Listed below are the density of states near the Fermi level and defect formation energy of 10 point defects in crystals that contain carbon, as calculated using r2SCAN and the VASP code.

```
crystal     crystal structure                                            defect  DOS within 0.4 eV of the Fermi level (states/eV per atom)  defect formation energy (eV)
Ti3WC2                   Ima2                Ti-on-W antisite, cell of 24 atoms                                                      0.593                          −1.0
Zr3C2                    R-3c                      Zr vacancy, cell of 29 atoms                                                      0.564                           3.8
Ta4Nb4CN3                P3m1   C-on-N antisite (site 3 of 3), cell of 48 atoms                                                      0.397                           0.6
Ti4TaC4                  I4/m                  H interstitial, cell of 37 atoms                                                      0.354                          −0.6
Hf2Ti3CN4                R-3m        Ti vacancy (site 2 of 2), cell of 39 atoms                                                      0.344                           3.5
TiNbC2                   R-3m               Ti-on-Nb antisite, cell of 28 atoms                                                      0.285                          −0.7
Zr4CN3                   C2/m   C-on-N antisite (site 2 of 2), cell of 32 atoms                                                      0.267                           2.3
Hf2CN                    P2/m        Hf vacancy (site 4 of 4), cell of 23 atoms                                                      0.144                           6.0
Si4GeSn2C5                 Pm  C-on-Sn antisite (4-fold site), cell of 24 atoms                                                      0.126                           1.8
Si4GeC                   P3m1               Si-on-Ge antisite, cell of 24 atoms                                                      0.093                          −0.2
```

No clear relation between the density of states near the Fermi level and the defect formation energy is apparent in these data. The density of states near the Fermi level ranges from 0.093 states/eV per atom for the Si-on-Ge antisite in Si4GeC to 0.593 states/eV per atom for the Ti-on-W antisite in Ti3WC2.

Only neutral defects are treated, and their energies are referenced to the pure elements, with which atoms are exchanged.